Below are the electron affinity, ionisation energy, surface energy and minimum direct gap of 12 films that contain antimony. All values come from PBEsol calculations run in the unnamed code.

```
crystal            crystal structure    film  electron affinity (eV)  ionisation energy (eV)  surface energy (J/m²)  minimum direct gap (eV)
SbPO4(010)                    P2_1/m  10.9 Å                    3.33                   6.837                    0.2                     3.76
LaSbO4(010)                     Pbcn   6.5 Å                    2.69                   5.457                    1.0                     2.77
KNa2SbS4(001)                  I-42m   7.8 Å                    3.86                   6.219                    0.2                     2.36
GaInSbAs(11-20)                  R3m   4.3 Å                    3.74                   5.057                    0.4                     1.45
RbGaSbH(11-20)                  P3m1   4.4 Å                    2.72                   4.062                    0.4                     1.41
Al2GaSb3(11-20)                 P3m1   4.3 Å                    3.77                   5.043                    0.5                     1.36
GaInSb2(100)                  Pmn2_1   4.5 Å                    3.86                   4.859                    0.4                     1.18
ZnSb(001)                       Pbca   4.0 Å                    3.68                   4.473                    0.5                     1.13
AlGaInSb3(100)                  Imm2   4.4 Å                    3.95                   4.861                    0.5                     0.91
In5Sb2AsP2(11-20)                R3m   8.7 Å                    3.98                   4.864                    0.5                     0.89
In4CdSb4S(11-20)                 R3m   6.8 Å                    4.39                   4.771                    0.4                     0.57
ScGe2SbTe5(010)                   Cm   8.9 Å                    4.41                   4.672                    0.3                     0.42
```

Of all the crystals listed, SbPO4(010) has the highest ionisation energy at 6.837 eV, while RbGaSbH(11-20) has the lowest at 4.062 eV. There is a tendency for a higher ionisation energy to come with a larger minimum direct gap, with some exceptions. One exception is In5Sb2AsP2(11-20) compared with RbGaSbH(11-20): In5Sb2AsP2(11-20) has the higher ionisation energy of the two (4.864 eV against 4.062 eV), yet its minimum direct gap is smaller (0.89 eV against 1.41 eV).